I ran HSE06 calculations in VASP 6.6.1 for 15 point defects in crystals that contain oxygen, and the table below gives the maximum atomic spin moment and gap between filled and empty levels that came out of them. For the structures, I took the ones previously relaxed with r2SCAN.

| crystal | crystal structure | defect | max. spin moment of an atom (μB) | gap between filled and empty levels (eV) |
|---|---|---|---|---|
| Cd2GeSn2O8 | C2/m | V-doped, cell of 26 atoms | 1.020 | 2.629 |
| SiO2 | rutile | Au-doped, cell of 48 atoms | 0.476 | 2.251 |
| MgRh2O4 | spinel | Ru-doped, cell of 28 atoms | 0.887 | 2.110 |
| Ga2O3 | C2/m | 12.5% Ni | 0.896 | 2.097 |
| AlCuO2 | R-3m | Au-doped, cell of 28 atoms | 0.854 | 1.715 |
| Al2O3 | Pbcn | Zr-doped, cell of 40 atoms | 0.718 | 1.712 |
| ZnO | wurtzite | Pt-doped, cell of 36 atoms | 1.319 | 1.661 |
| ZnCu2O4 | I4_1/a | Cu-on-Zn antisite, cell of 28 atoms | 0.767 | 1.637 |
| MgGeO3 | R-3 | Au-doped, cell of 40 atoms | 0.596 | 1.522 |
| LaGaS2O | Pbcm | P-doped, cell of 40 atoms | 0.283 | 1.028 |
| BaTiB2O6 | R-3 | Sb-doped, cell of 40 atoms | 0.322 | 0.985 |
| LiTaO3 | R3c | Pb-doped, cell of 40 atoms | 0.189 | 0.243 |
| GeO2 | P4_2/mnm | B-doped, cell of 24 atoms | 0.271 | 0.000 |
| ScTaO4 | P2/c | Hf-doped, cell of 24 atoms | 0.276 | 0.000 |
| SrTiO3 | cubic perovskite | Mg-doped, cell of 35 atoms | 0.116 | 0.000 |

The largest maximum atomic spin moment belongs to Pt-doped ZnO and the smallest maximum atomic spin moment belongs to Mg-doped SrTiO3, with values of 1.319 μB and 0.116 μB. The gap between filled and empty levels and the maximum atomic spin moment broadly go together here, so that a larger gap between filled and empty levels usually comes with a larger maximum atomic spin moment. Not every pair fits, though. Au-doped SiO2 has a gap between filled and empty levels of 2.251 eV and Pt-doped ZnO one of 1.661 eV, so Au-doped SiO2 is the one with the larger gap between filled and empty levels, and still its maximum atomic spin moment of 0.476 μB is smaller than the 1.319 μB of Pt-doped ZnO.